## Crystals of space group I-4m2 that contain arsenic: densities of states near the Fermi level

Calculated values of densities of states near the Fermi level are given for 7 crystals of space group I-4m2 that contain arsenic. The calculations used PBE in CP2K. The mean atomic mass column follows directly from each formula and was not calculated.

```
crystal     mean atomic mass (u)  DOS within 0.2 eV of the Fermi level (states/eV per atom)
Al2GaAsN2                   37.8                                                        0.1
BaNiCuAs2                   81.9                                                        0.6
GeAs2Te2S2                  77.4                                                        0.4
BaCuRuAs2                   90.4                                                        0.7
GaSb2As2P                   82.3                                                        0.3
BaFeCoAs2                   80.4                                                        0.6
RbRuMoAs2                   86.5                                                        0.6
```

The highest density of states near the Fermi level belongs to BaCuRuAs2 and the lowest density of states near the Fermi level to Al2GaAsN2. As a tendency, a higher density of states near the Fermi level goes with a higher mean atomic mass.

For BaFeCoAs2 and GaSb2As2P the order is different: BaFeCoAs2 has the higher density of states near the Fermi level (0.6 states/eV per atom versus 0.3 states/eV per atom), while its mean atomic mass (80.4 u) is lower than that of GaSb2As2P (82.3 u). Splitting the table, the 3 crystals that contain barium give a mean density of states near the Fermi level of 0.6 states/eV per atom, and the rest give 0.3 states/eV per atom.